### Computed volume per atom and density for crystals that contain lanthanum

The table lists the volume per atom and density of 16 crystals that contain lanthanum, as calculated with PET-MAD-S 1.6+D3(BJ) in UPET.

| crystal | structure | volume per atom (Å³) | density (g/cm³) |
|---|---|---|---|
| KLaCl4 | R-3m | 29.51 | 3.0 |
| LaScSi2O7 | C2 | 12.61 | 4.2 |
| Li6La2SeC2S | Cm | 14.92 | 4.2 |
| LaSc3N4 | P-43m | 15.90 | 4.3 |
| LaI3 | R-3 | 48.19 | 4.5 |
| LaVO4 | I4_1/amd | 15.03 | 4.7 |
| LaYScAlO6 | R3 | 12.34 | 5.3 |
| LaSO | Cmce | 19.13 | 5.4 |
| LaClO | P4/nmm | 19.24 | 5.5 |
| LaCuO2 | R-3m | 17.76 | 5.5 |
| CsLaNF | R3m | 22.17 | 5.7 |
| LaNbO4 | C2/c | 13.67 | 6.0 |
| LaOF | P4/nmm | 15.48 | 6.2 |
| LaBiS2O | P4/nmm | 22.41 | 6.3 |
| La2O3 | P-3m1 | 16.11 | 6.7 |
| LaLuO3 | Pnma | 14.29 | 8.4 |

The density ranges from 3.0 g/cm³ for KLaCl4 to 8.4 g/cm³ for LaLuO3. In these data, the density gives no clear indication of the volume per atom.

The density follows from the mean atomic mass (in u) divided by the volume per atom (in Å³). Multiplication by 1.6605 converts the result to g/cm³. The mean density is 5.8 g/cm³ for the 11 crystals that contain oxygen and 4.3 g/cm³ for all others.